This table gives 14 films with (010) faces that contain arsenic and their band gap and mean nearest-neighbour distance. All values come from PBEsol calculations run in Quantum ESPRESSO.

| crystal | crystal structure | film | band gap (eV) | mean nearest-neighbour distance (Å) |
|---|---|---|---|---|
| ZnSiAsP(010) | Cc | 3.9 Å | 1.291 | 2.2570 |
| Ta2AsP(010) | Imm2 | 8.5 Å | 0.000 | 2.5120 |
| TiWAsP(010) | Imm2 | 8.3 Å | 0.000 | 2.4369 |
| Mn2AsP(010) | Pmc2_1 | 17.7 Å | 0.000 | 2.2734 |
| SrCaNi4As4(010) | C2/m | 8.2 Å | 0.000 | 2.4252 |
| Si2As2O(010) | Cmc2_1 | 12.6 Å | 0.509 | 1.9304 |
| Al3In2As4P(010) | Imm2 | 8.2 Å | 0.920 | 2.4613 |
| TiAs2(010) | Pnnm | 9.8 Å | 0.000 | 2.5374 |
| In2SbAs(010) | Cm | 6.7 Å | 0.215 | 2.6795 |
| Al2BAs2P(010) | – | 11 Å, P at the surface | 0.574 | 2.1719 |
| CuAsS(010) | Pnma | 7.5 Å | 0.000 | 2.2305 |
| GaIn4AsP4(010) | Cm | 4.1 Å | 1.649 | 2.4274 |
| Al3GaIn2As3P3(010) | Cm | 6.1 Å | 0.415 | 2.3984 |
| Ga2In2SbAs3(010) | Cm | 6.3 Å | 0.182 | 2.5330 |

ZnSiAsP(010) and CuAsS(010) have nearly the same mean nearest-neighbour distance, 2.2570 Å and 2.2305 Å. Their band gap differs clearly, at 1.291 eV and 0.000 eV. No clear link between the mean nearest-neighbour distance and the band gap appears in these data.